## Calculated minimum optical phonon frequency and density, crystals that contain nitrogen

The following table holds minimum optical phonon frequency and density of 10 crystals that contain nitrogen, as computed with MACE-MPA-0+D3(BJ) in MACE.

| crystal | min. optical phonon at Γ (cm⁻¹) | density (g/cm³) |
|---|---|---|
| Ti2BrN2Cl (Pmm2) | 82 | 3.816 |
| SiGeN2 (P3m1) | 126 | 4.137 |
| Zr3Si3N8 (P-6) | -251 | 4.246 |
| Zr3Si3N8 (R3) | 123 | 4.821 |
| YAlN2 (I4_1/amd) | -318 | 5.085 |
| Al2GaInN4 (P-42m) | 152 | 5.167 |
| Y2Sc3GaN6 (Cm) | 99 | 5.325 |
| YGaN2 (I4_1/amd) | -236 | 6.289 |
| CdGe2SnN4 (Cm) | -75 | 6.553 |
| HfIN (R-3m) | 59 | 8.639 |

The minimum optical phonon frequency and the density vary here without any clear connection. Mean minimum optical phonon frequency: -152 cm⁻¹ for the 3 crystals that contain yttrium, 31 cm⁻¹ for all others. The minimum optical phonon frequency is highest for Al2GaInN4 (152 cm⁻¹) and lowest for YAlN2 (-318 cm⁻¹). Any negative frequency in this table marks an imaginary mode, and an imaginary mode tells us the structure is not stable in this form.